# A table of computed band gaps for crystals that contain chlorine

We calculated the band gaps of 14 crystals that contain chlorine with r2SCAN. The runs were done in Quantum ESPRESSO 7.5. The table below collects the results. The crystal structures were relaxed beforehand with PBEsol. The mean atomic mass column requires no calculation. The formula alone determines it.

| crystal | band gap (eV) | mean atomic mass (u) |
|---|---|---|
| LiCl (wurtzite) | 6.6 | 21 |
| SrCl2 (fluorite) | 6.0 | 53 |
| CsLiCl2 (P4/nmm) | 6.0 | 53 |
| NaCl (P6_3/mmc) | 5.4 | 29 |
| Rb2BrCl (P4/mmm) | 5.1 | 72 |
| LaCl3 (P6_3/m) | 5.1 | 61 |
| Sr2H2BrCl (P4mm) | 4.4 | 49 |
| LiAgCl2 (R-3m) | 3.2 | 46 |
| Sr3NCl3 (Pm-3m) | 1.5 | 55 |
| Ag5Br2Cl3 (Immm) | 1.3 | 81 |
| Ag5Cl4F (I4/mmm) | 0.8 | 70 |
| AuCl (wurtzite) | 0.3 | 116 |
| Au5Br2Cl3 (Immm) | 0.0 | 125 |
| CsCrCl3 (P6_3/mmc) | 0.0 | 58 |

A higher mean atomic mass usually goes with a smaller band gap in this set. The trend does not hold for Rb2BrCl and Sr3NCl3. Rb2BrCl has a mean atomic mass of 72 u, which is higher than the 55 u of Sr3NCl3. Its band gap of 5.1 eV is still larger than the 1.5 eV of Sr3NCl3. For the 3 crystals that contain lithium, the band gap averages 5.3 eV. For the others, it averages 2.7 eV.